# Volume per atom and density of crystals of four elements

This table lists the volume per atom and density of 17 crystals of four elements. All values were calculated with PBEsol in the unnamed code.

| crystal | volume per atom (Å³) | density (g/cm³) |
|---|---|---|
| ZnAlAsSe (R3m) | 22.576 | 4.5 |
| La2C2SO (Cm) | 20.332 | 4.8 |
| K2Ge2Pb2O7 (P-3) | 17.639 | 5.4 |
| AlGa2InSe6 (R3) | 22.007 | 5.7 |
| MgZnCd3O5 (Cm) | 14.204 | 5.9 |
| GaAgBrN (R3m) | 16.925 | 6.7 |
| InAgSeS (R-3m) | 20.389 | 6.8 |
| La2AlGaO6 (R-3) | 11.237 | 7.0 |
| Zr2TaMoSi4 (Pmm2) | 16.435 | 7.2 |
| BaCaHf2O6 (I-42m) | 13.530 | 7.7 |
| Zr3HfTi2N6 (Cm) | 10.950 | 8.0 |
| AgHgAsO3 (Cc) | 14.745 | 8.1 |
| Ga2InBi3N6 (P3m1) | 16.165 | 8.3 |
| SnPbSeO2 (I4mm) | 17.486 | 8.3 |
| Ni7PtSiGe7 (Cm) | 13.357 | 8.9 |
| Ta2AlCN2 (Pm) | 11.050 | 10.7 |
| Hf4VCr2N7 (C2/m) | 10.431 | 11.0 |

As a rule, the volume per atom is smaller where the density is higher. This is a tendency, not a strict law. SnPbSeO2 and La2AlGaO6 go against this tendency. SnPbSeO2 has the higher density of the two (8.3 g/cm³ against 7.0 g/cm³), yet its volume per atom (17.486 Å³) is larger than that of La2AlGaO6 (11.237 Å³).

Why is SnPbSeO2 denser than La2AlGaO6 when its volume per atom is larger? Its atoms have a mean mass of 87.38 u, against 47.05 u for La2AlGaO6, and that accounts for the difference. Averaging the density over the 5 crystals that contain nitrogen gives 8.9 g/cm³. The same average over the other crystals gives 6.7 g/cm³.